Table 1 gives calculated values of band gaps for 8 crystals that contain nitrogen. The calculations used RS-DDH and were run in VASP. The crystal structures were relaxed beforehand with PBEsol. The mean atomic mass is not a calculated result. It follows directly from the chemical formula.

| crystal | band gap (eV) | mean atomic mass (u) |
|---|---|---|
| Zn2InPN4 (I-4) | 2.86 | 41.6 |
| Zr2N2O (I4/mmm) | 2.87 | 45.3 |
| Hf2N2O (I4/mmm) | 3.27 | 80.2 |
| Ti2N2O (Cmc2_1) | 3.45 | 27.9 |
| ScZn2PN4 (I-4) | 3.52 | 32.8 |
| Zn2GaPN4 (I-4) | 4.09 | 35.9 |
| Zn2AlPN4 (I-4) | 4.71 | 30.6 |
| Si2N2O (Cmc2_1) | 7.67 | 20.0 |

At 7.67 eV, the band gap of Si2N2O is the largest in the set. At 2.86 eV, that of Zn2InPN4 is the smallest. Crystals with a higher mean atomic mass tend to have a smaller band gap.

Hf2N2O runs against this tendency when compared with Zn2InPN4. Its mean atomic mass is higher, with 80.2 u as opposed to 41.6 u. Its band gap, however, is larger, with 3.27 eV as opposed to 2.86 eV. Another exception involves Zn2GaPN4 and Ti2N2O. Here Zn2GaPN4 has a higher mean atomic mass, 35.9 u versus 27.9 u. Its band gap of 4.09 eV is still larger than the 3.45 eV of Ti2N2O. The series Zn2AlPN4 4.71 eV, Zn2GaPN4 4.09 eV, Zn2InPN4 2.86 eV differs only in one element, taken from successive rows of one group. Along it, the band gap decreases at each step.